### Results for crystals of three elements: Fermi velocity, elastic constant C44 and elastic constant C13

The table lists the Fermi velocity, elastic constant C44 and elastic constant C13 of 9 crystals of three elements, calculated with PBEsol in the unnamed code.

```json
[
  {"crystal": "TiVGe2", "structure": "P4/mmm", "mean Fermi velocity (×10⁵ m/s)": 2.5, "C44 (GPa)": 6, "C13 (GPa)": 46.3},
  {"crystal": "ZrVSi2", "structure": "P4/mmm", "mean Fermi velocity (×10⁵ m/s)": 2.9, "C44 (GPa)": 17, "C13 (GPa)": 35.2},
  {"crystal": "La2CdCu", "structure": "P4/mmm", "mean Fermi velocity (×10⁵ m/s)": 3.4, "C44 (GPa)": 28, "C13 (GPa)": 47.5},
  {"crystal": "PdPtGe", "structure": "I-4m2", "mean Fermi velocity (×10⁵ m/s)": 9.8, "C44 (GPa)": 55, "C13 (GPa)": 160.8},
  {"crystal": "WGeC2", "structure": "P-4m2", "mean Fermi velocity (×10⁵ m/s)": 5.5, "C44 (GPa)": 76, "C13 (GPa)": 144.9},
  {"crystal": "AlNiCu2", "structure": "P4/mmm", "mean Fermi velocity (×10⁵ m/s)": 5.5, "C44 (GPa)": 100, "C13 (GPa)": 139.4},
  {"crystal": "Ti2AlCu", "structure": "I4/mmm", "mean Fermi velocity (×10⁵ m/s)": 3.2, "C44 (GPa)": 111, "C13 (GPa)": 117.1},
  {"crystal": "Ta2PtW", "structure": "P4/mmm", "mean Fermi velocity (×10⁵ m/s)": 4.0, "C44 (GPa)": 112, "C13 (GPa)": 236.4},
  {"crystal": "TaCrC2", "structure": "R-3m", "mean Fermi velocity (×10⁵ m/s)": 3.9, "C44 (GPa)": 233, "C13 (GPa)": 176.6}
]
```

- The highest Fermi velocity in the table belongs to PdPtGe, the lowest Fermi velocity to TiVGe2.
- On the whole, a higher Fermi velocity goes with a higher elastic constant C13.
- AlNiCu2 and TaCrC2 depart from this pattern. The Fermi velocity is higher for AlNiCu2 (5.5 ×10⁵ m/s) than for TaCrC2 (3.9 ×10⁵ m/s), yet the elastic constant C13 of AlNiCu2, at 139.4 GPa, is lower than the 176.6 GPa found for TaCrC2.
- The tendency also fails for PdPtGe and Ta2PtW. Of the two, PdPtGe has the higher Fermi velocity, at 9.8 ×10⁵ m/s against 4.0 ×10⁵ m/s, while its elastic constant C13 (160.8 GPa) is lower than that of Ta2PtW (236.4 GPa).
- The mean Fermi velocity is 5.9 ×10⁵ m/s for the 3 crystals that contain germanium and 3.8 ×10⁵ m/s for the others.